### Computed change in volume per atom and distance to the site's neighbours of point defects in crystals that contain sulfur

The table lists 9 point defects in crystals that contain sulfur. For each, it gives the change in volume per atom and distance to the site's neighbours. The values were calculated with PBEsol in GPAW 26.7.0.

| crystal | crystal structure | defect | change in volume (%) | mean distance to neighbours (Å) |
|---|---|---|---|---|
| MgPb7S8 | P2/m | 14.3% Ga | −4.567 | 2.687 |
| Zn3HgTe2S2 | P3m1 | 25% Cl | 3.559 | 2.513 |
| AlGa3S6 | R3 | Sn-doped, cell of 30 atoms | 2.556 | 2.627 |
| Ge4Te2SeS | Pm | Cl-doped, cell of 32 atoms | 0.196 | 3.017 |
| Rb2S | antifluorite | 12.5% I | 6.093 | 3.660 |
| SiGeS4 | I-4 | Cl-doped, cell of 30 atoms | 2.323 | 2.469 |
| Cd2TeS | P3m1 | 5.56% Al | −0.160 | 2.534 |
| CuInS2 | I-42d | 12.5% Si | −1.308 | 2.209 |
| VCuSeS | Pmm2 | 25% Cd | 2.877 | 2.524 |

Of all the crystals, Rb2S with 12.5% I reached the largest distance to the site's neighbours: 3.660 Å. CuInS2 with 12.5% Si had the smallest distance to the site's neighbours: 2.209 Å. No clear pattern connected distance to the site's neighbours with change in volume per atom among these crystals.